Volume per atom, bulk modulus and formation energy across crystals that contain hafnium

Here are volume per atom, bulk modulus and formation energy for 18 crystals that contain hafnium. None of these are measured. They were calculated with PET-OMAD-S in UPET 0.3.1. The mean atomic mass does not depend on the method. It follows from the formula.

```
crystal,volume per atom (Å³),bulk modulus (GPa),formation energy (eV/atom),mean atomic mass (u)
Zr2HfTiN4 (P2/m),11.1,247.09,-1.94,58.10
Zr2HfN3 (P-6m2),11.6,232.02,-1.93,67.16
ZrHf3CN3 (Amm2),11.7,248.99,-1.77,85.09
Hf4CN3 (C2/m),11.6,256.89,-1.76,96.00
ZrHf2N2 (R-3m),13.8,193.51,-1.64,95.24
LaHfN2 (R-3m),14.1,176.42,-1.63,86.35
HfTiMoN3 (P3m1),10.2,253.15,-1.37,60.72
HfNb7N8 (Pmmm),10.6,310.81,-1.28,58.81
HfMoN2 (P-3m1),10.7,284.03,-1.01,75.61
ZrHfMo4N6 (P312),10.4,307.45,-0.92,61.46
Hf4AlC3 (P6_3/mmc),14.3,159.69,-0.88,97.12
ScHfTi2Si4 (Pm),15.8,133.63,-0.87,53.94
Hf6TaWC8 (I4/mmm),11.7,252.06,-0.85,95.74
HfTi3Ge2 (I4mm),16.6,124.29,-0.70,77.89
Hf2BC (R-3m),13.0,199.13,-0.70,94.95
ZrHfPd2Si4 (Pm),15.8,140.77,-0.58,74.36
HfAlWC (P-6m2),14.4,169.97,-0.41,100.33
HfW3C4 (P-43m),13.3,245.84,0.29,97.26
```

Crystals with a larger volume per atom mostly have a lower bulk modulus. Compare ZrHf3CN3 with Zr2HfN3. ZrHf3CN3 has the larger volume per atom: 11.7 Å³ against 11.6 Å³. Its bulk modulus is higher, though: 248.99 GPa against 232.02 GPa.